# Calculated density of states near the Fermi level and formation energy for crystals of four elements

The table below lists the calculated density of states near the Fermi level and formation energy of 14 crystals of four elements. All values were obtained with PBE in VASP.

\begin{tabular}{lrrr}
\hline
crystal & structure & DOS within 0.2 eV of the Fermi level (states/eV per atom) & formation energy (eV/atom) \\
\hline
Y2TiNiO6 & P4/mmm & 0.19 & -2.5871 \\
Sr2TaSbO6 & P4/mmm & 0.12 & -2.4089 \\
Zr2HfCN2 & I4/mmm & 0.27 & -1.5413 \\
Nb2CrWN2 & P4mm & 0.33 & -0.7774 \\
ScZnAlPd & F-43m & 0.43 & -0.6545 \\
Al4CoCu2Ir & Cmm2 & 0.09 & -0.5277 \\
ZrPbAsN & P3m1 & 0.45 & -0.4681 \\
CdSnTeSe & R3m & 0.15 & -0.3558 \\
Pt2TeSe2S & Cm & 0.22 & -0.3554 \\
TiTaSiGe & Pmmn & 0.47 & -0.3433 \\
Ni2PtSi4Ge & P2/m & 0.36 & -0.2639 \\
NiAgAsBr & R3m & 0.66 & -0.0777 \\
Ga3Sb2As4P & R3m & 0.24 & -0.0372 \\
Li3Ag3AsN & P3m1 & 0.13 & 0.0525 \\
\hline
\end{tabular}

Knowing the formation energy of one of these crystals says little about its density of states near the Fermi level. Of all the entries, NiAgAsBr shows the highest density of states near the Fermi level and Al4CoCu2Ir the lowest: 0.66 states/eV per atom against 0.09 states/eV per atom.